## Calculated density and lattice parameter a for crystals of space group F-43m that contain tungsten

For 10 crystals of space group F-43m that contain tungsten we calculated the density and lattice parameter a with PBE in VASP, and the table collects those values.

| crystal | density (g/cm³) | a (Å) |
|---|---|---|
| WB5 | 8.6 | 5.68 |
| WB4C | 8.6 | 5.69 |
| WBrF4 | 8.6 | 6.41 |
| WSi4B | 6.5 | 6.80 |
| WSi5 | 6.4 | 6.96 |
| BeRh4W | 11.3 | 7.08 |
| W5B | 15.7 | 7.33 |
| LuWTe4 | 8.9 | 8.64 |
| KBaLaWO6 | 6.1 | 8.65 |
| KZnWO4 | 3.5 | 8.73 |

For lattice parameter a, the two ends are KZnWO4 at 8.73 Å and WB5 at 5.68 Å. Knowing the lattice parameter a of a crystal in this table doesn't really tell you much about its density.